### Properties of crystals that contain oxygen: volume per atom, band gap and net spin moment per atom

The table below lists the volume per atom, band gap and net spin moment per atom of 7 crystals that contain oxygen, calculated with r2SCAN+rVV10 in VASP 6.6.1.

```
crystal,structure,volume per atom (Å³),band gap (eV),net moment per atom (μB)
Re2Cl5O4,P1,21.304,1.1,0.1
Mn3MoO6,R-3,11.422,0.3,1.5
BiFeO3,R3c,12.240,1.8,0.0
CoH2O2,P-3m1,7.608,0.0,0.6
Sr2NiMoO6,Fm-3m,12.042,1.7,0.2
BiFeO3,R3m,12.661,1.6,0.0
VFeO3,R3c,9.947,0.0,1.2
```

The largest volume per atom belongs to Re2Cl5O4 (21.304 Å³), the smallest to CoH2O2 (7.608 Å³). There is a general tendency for the volume per atom to be smaller when the net spin moment per atom is larger. Compared with CoH2O2, Mn3MoO6 has a larger net spin moment per atom (1.5 μB versus 0.6 μB) but a larger volume per atom (11.422 Å³ versus 7.608 Å³), contrary to the general pattern.